Using VASP with r2SCAN, we calculated the volume per atom, minimum direct gap, lattice parameter c and effective electron mass of 6 crystals of space group P4/mbm that contain iodine. The results are tabulated here.

| crystal | volume per atom (Å³) | minimum direct gap (eV) | c (Å) | electron mass (mₑ) |
|---|---|---|---|---|
| KBaI3 | 54.97 | 3.90 | 6.69 | 0.401 |
| CsPbI3 | 49.49 | 1.83 | 6.46 | 0.203 |
| CsSnI3 | 47.65 | 0.63 | 6.34 | 0.118 |
| KCaI3 | 43.93 | 4.30 | 6.20 | 0.525 |
| Cs2HI | 43.09 | 3.39 | 4.36 | 0.670 |
| CsGeI3 | 42.12 | 0.59 | 5.98 | 0.103 |

Crystals with a larger volume per atom tend to have a larger lattice parameter c as well. Compared with CsGeI3, Cs2HI has a larger volume per atom (43.09 Å³ versus 42.12 Å³) and yet a smaller lattice parameter c (4.36 Å versus 5.98 Å). We find the smallest volume per atom for CsGeI3, 42.12 Å³, and the largest for KBaI3, 54.97 Å³.